**The electron affinity, mean nearest-neighbour distance and minimum direct gap of films with (100) faces**

The table below gives the electron affinity, mean nearest-neighbour distance and minimum direct gap of 7 films with (100) faces. All values come from r2SCAN calculations carried out in the unnamed code.

```
crystal         crystal structure                     film  electron affinity (eV)  mean nearest-neighbour distance (Å)  minimum direct gap (eV)
BaCaCu2O3(100)                  –  13 Å, Ca at the surface                    2.28                                1.957                      1.9
Sr2TiO4(100)               I4/mmm                    5.8 Å                    1.69                                2.092                      2.5
In2BAs3(100)                 Imm2                    7.8 Å                    4.21                                2.255                      0.8
LaAgSO(100)                P4/nmm                    4.1 Å                    3.19                                2.383                      1.8
LaClO(100)                 P4/nmm                    6.2 Å                    1.23                                2.561                      4.7
PbSbS2Br(100)                C2/m                    6.8 Å                    4.77                                2.636                      0.8
K2Na3Cl5(100)              I4/mmm                    6.3 Å                    1.31                                2.837                      4.8
```

The mean nearest-neighbour distance spans a range from 1.957 Å for BaCaCu2O3(100) to 2.837 Å for K2Na3Cl5(100). In this table the minimum direct gap and the mean nearest-neighbour distance show no clear relation.